Ionisation energy and minimum direct gap for films with (010) faces

We start from a table of 8 films with (010) faces. For each one it gives the ionisation energy and minimum direct gap, as calculated with LDA in SIESTA 5.4.2. These calculations start from structures that had already been relaxed with r2SCAN.

\begin{tabular}{lrrrr}
\hline
crystal & crystal structure & film & ionisation energy (eV) & minimum direct gap (eV) \\
\hline
GaIn2Sb3(010) & Imm2 & 13.5 Å & 4.52 & 0.3 \\
Mg2TaN3(010) & C2/m & 9.2 Å & 4.65 & 0.6 \\
Sc2GeTe3Se(010) & Imm2 & 8.7 Å & 4.72 & 0.7 \\
GaIn2AsP2(010) & Cc & 12.3 Å & 5.20 & 1.1 \\
Mg2Zn2CdTe5(010) & Imm2 & 8.9 Å & 5.64 & 2.0 \\
CaCd2C3N6(010) & C2/m & 10.7 Å & 5.65 & 2.8 \\
MgCd4Te4S(010) & Cm & 6.9 Å & 5.66 & 1.8 \\
ZnCdO2(010) & Cm & 8.5 Å & 6.09 & 0.8 \\
\hline
\end{tabular}

The largest minimum direct gap in the table is that of CaCd2C3N6(010), at 2.8 eV. At the other end stands GaIn2Sb3(010), with 0.3 eV. If we order the crystals by minimum direct gap, the ionisation energy mostly increases along the list as well. Check Mg2Zn2CdTe5(010) and ZnCdO2(010) for yourself. Mg2Zn2CdTe5(010) has the larger minimum direct gap (2.0 eV, against 0.8 eV for ZnCdO2(010)), yet its ionisation energy (5.64 eV) is lower than that of ZnCdO2(010) (6.09 eV). If we separate the 4 crystals that contain cadmium from the rest, the mean minimum direct gap is 1.9 eV for the first group and 0.7 eV for the second.